**Table of mean nearest-neighbour distance, band gap and electron affinity for films that contain gallium**

The table below lists the mean nearest-neighbour distance, band gap and electron affinity of 18 films that contain gallium, all of which I calculated with PBE in VASP.

```
crystal,crystal structure,film,mean nearest-neighbour distance (Å),band gap (eV),electron affinity (eV)
GaAlN2(11-20),P3m1,4.8 Å,1.8523,1.52,3.92
Sc2Al5Ga3N10(11-20),–,"8 Å, Sc at the surface",1.8940,2.22,2.10
Al3GaPN3(11-20),P3m1,4.9 Å,1.9139,1.38,3.73
GaInN2(110),I-42d,6.8 Å,1.9660,0.80,4.58
Al2GaAsN2(100),P2_1,5.2 Å,1.9678,1.52,4.07
Al2GaAs2N(100),Imm2,5.7 Å,2.0849,0.64,4.55
ScGaN2(010),Pmmn,6.7 Å,2.1572,1.63,2.56
Sc2GaN3(010),Immm,6.8 Å,2.1864,1.00,3.07
AlGa4P5(010),Imm2,9.7 Å,2.3630,1.01,4.44
Al2Ga3AsP4(100),Imm2,7.9 Å,2.3640,1.34,4.10
AlGa3AsP3(010),Cm,7.9 Å,2.3698,1.27,4.09
Ga4InP5(100),Imm2,5.9 Å,2.3816,0.60,4.78
AlGaSbAs(010),Cm,4.2 Å,2.4832,1.64,3.70
Ga2SbAs(11-20),P3m1,6.3 Å,2.5244,0.53,4.47
Ga5Sb2As3(100),C2,9.4 Å,2.5589,0.85,3.67
GaIn2As3(11-20),P3m1,6.4 Å,2.5735,0.51,4.44
Al2GaSb3(010),Imm2,13.2 Å,2.6869,0.54,4.16
GaIn4Sb5(010),Cm,7.0 Å,2.8002,0.29,4.31
```

On the whole, the band gap is smaller where the electron affinity is larger. Compare GaInN2(110) and GaIn4Sb5(010). Although the electron affinity of GaInN2(110) (4.58 eV) is larger than that of GaIn4Sb5(010) (4.31 eV), the band gap of GaInN2(110) (0.80 eV) is larger than that of GaIn4Sb5(010) (0.29 eV). The band gap ranges from 0.29 eV for GaIn4Sb5(010) to 2.22 eV for Sc2Al5Ga3N10(11-20).